The following table gives band gap and surface energy for 15 films with (010) faces that contain arsenic. These are calculated values, obtained with VASP at the PBEsol level.

```
crystal            crystal structure    film  band gap (eV)  surface energy (J/m²)
Al2GaBSb2As2(010)                 Cm   4.0 Å            1.3                    0.5
NiAsP(010)                    Pca2_1  16.7 Å            0.0                    1.0
Al2In3As4N(010)                  R3m   6.0 Å            0.4                    0.6
TaNbAs4(010)                      Cm   8.4 Å            0.0                    1.8
AlIn2SbAs2(010)                 Imm2   8.6 Å            0.7                    0.6
Nb2AsP(010)                       Pc   4.8 Å            0.0                    2.0
Si2As2O(010)                  Cmc2_1   6.3 Å            1.0                    0.2
Co2SbAs(010)                      Cm  16.4 Å            0.0                    1.4
ZnAsS(010)                      Pnma   3.7 Å            1.1                    0.3
Ga2In2SbAs3(010)                  Cm   8.5 Å            0.9                    0.5
MnCrAs2(010)                  Pmc2_1   6.1 Å            0.0                    2.3
AlGa2Sb2As(010)                 Imm2   4.2 Å            1.0                    0.5
Ga4InSb2As3(010)                  Cm   4.2 Å            1.2                    0.5
AlGa2As3(010)                     Cm  18.1 Å            0.8                    0.8
GaInAsP(010)                      Cm   6.1 Å            0.4                    0.7
```

At the top of the range for surface energy is MnCrAs2(010), with 2.3 J/m². At the bottom is Si2As2O(010), with 0.2 J/m². Broadly, surface energy and band gap move in opposite directions: where the surface energy is higher, the band gap is usually smaller. This does not hold for every pair. Al2GaBSb2As2(010) has the higher surface energy (0.5 J/m² against 0.2 J/m² for Si2As2O(010)), yet its band gap is larger: 1.3 eV against 1.0 eV.